The table below summarises the mean nearest-neighbour distance, Young's modulus and transverse speed of sound of 19 crystals that contain hydrogen. All values were obtained from PET-OMAD-S calculations performed in UPET.

```json
[
  {"crystal": "NaHF2 (I4/mcm)", "mean nearest-neighbour distance (Å)": 1.472, "Young's modulus (GPa)": 48.93, "transverse speed of sound (km/s)": 2.71},
  {"crystal": "KNa3H4 (Pm-3m)", "mean nearest-neighbour distance (Å)": 2.529, "Young's modulus (GPa)": 35.84, "transverse speed of sound (km/s)": 3.25},
  {"crystal": "K3NaH4S4 (P1)", "mean nearest-neighbour distance (Å)": 1.916, "Young's modulus (GPa)": 7.31, "transverse speed of sound (km/s)": 1.41},
  {"crystal": "CsCaH3 (cubic perovskite)", "mean nearest-neighbour distance (Å)": 2.457, "Young's modulus (GPa)": 50.60, "transverse speed of sound (km/s)": 2.66},
  {"crystal": "BaSr2Al3Ge3H3 (R3)", "mean nearest-neighbour distance (Å)": 2.130, "Young's modulus (GPa)": 87.10, "transverse speed of sound (km/s)": 2.87},
  {"crystal": "Ti3NbH8 (Pm-3m)", "mean nearest-neighbour distance (Å)": 1.905, "Young's modulus (GPa)": 26.11, "transverse speed of sound (km/s)": 1.37},
  {"crystal": "Li2HF (C2/m)", "mean nearest-neighbour distance (Å)": 1.990, "Young's modulus (GPa)": 116.51, "transverse speed of sound (km/s)": 5.44},
  {"crystal": "Ba2SrAl3Ge3H3 (R3)", "mean nearest-neighbour distance (Å)": 2.139, "Young's modulus (GPa)": 84.79, "transverse speed of sound (km/s)": 2.77},
  {"crystal": "BaSr2Al3Si3H3 (R3)", "mean nearest-neighbour distance (Å)": 2.124, "Young's modulus (GPa)": 92.02, "transverse speed of sound (km/s)": 3.31},
  {"crystal": "RbKH2 (R-3m)", "mean nearest-neighbour distance (Å)": 2.870, "Young's modulus (GPa)": 20.78, "transverse speed of sound (km/s)": 1.99},
  {"crystal": "K2HCl (R-3m)", "mean nearest-neighbour distance (Å)": 2.943, "Young's modulus (GPa)": 24.05, "transverse speed of sound (km/s)": 2.33},
  {"crystal": "BeH2 (P3_121)", "mean nearest-neighbour distance (Å)": 1.431, "Young's modulus (GPa)": 56.80, "transverse speed of sound (km/s)": 5.39},
  {"crystal": "LuTiH4 (P4/mmm)", "mean nearest-neighbour distance (Å)": 1.959, "Young's modulus (GPa)": 146.55, "transverse speed of sound (km/s)": 2.78},
  {"crystal": "YHO2 (Pmn2_1)", "mean nearest-neighbour distance (Å)": 1.463, "Young's modulus (GPa)": 152.80, "transverse speed of sound (km/s)": 3.65},
  {"crystal": "SrGaGeH (P3m1)", "mean nearest-neighbour distance (Å)": 2.113, "Young's modulus (GPa)": 80.75, "transverse speed of sound (km/s)": 2.52},
  {"crystal": "Sr3Ga3SiGe2H3 (R3)", "mean nearest-neighbour distance (Å)": 2.108, "Young's modulus (GPa)": 84.36, "transverse speed of sound (km/s)": 2.66},
  {"crystal": "Pb2HN (R-3m)", "mean nearest-neighbour distance (Å)": 2.551, "Young's modulus (GPa)": 105.18, "transverse speed of sound (km/s)": 2.08},
  {"crystal": "K4HBr3 (Pm-3m)", "mean nearest-neighbour distance (Å)": 3.221, "Young's modulus (GPa)": 22.34, "transverse speed of sound (km/s)": 1.90},
  {"crystal": "LuHO2 (Pmn2_1)", "mean nearest-neighbour distance (Å)": 1.446, "Young's modulus (GPa)": 150.37, "transverse speed of sound (km/s)": 2.74}
]
```

Values of the transverse speed of sound range from 1.37 km/s for Ti3NbH8 to 5.44 km/s for Li2HF. On the whole, the data show a positive tendency, with a higher transverse speed of sound mostly found alongside a higher Young's modulus. Pb2HN and KNa3H4 run counter to this tendency. The Young's modulus of Pb2HN (105.18 GPa) exceeds that of KNa3H4 (35.84 GPa), whereas the transverse speed of sound of Pb2HN (2.08 km/s) is lower than that of KNa3H4 (3.25 km/s).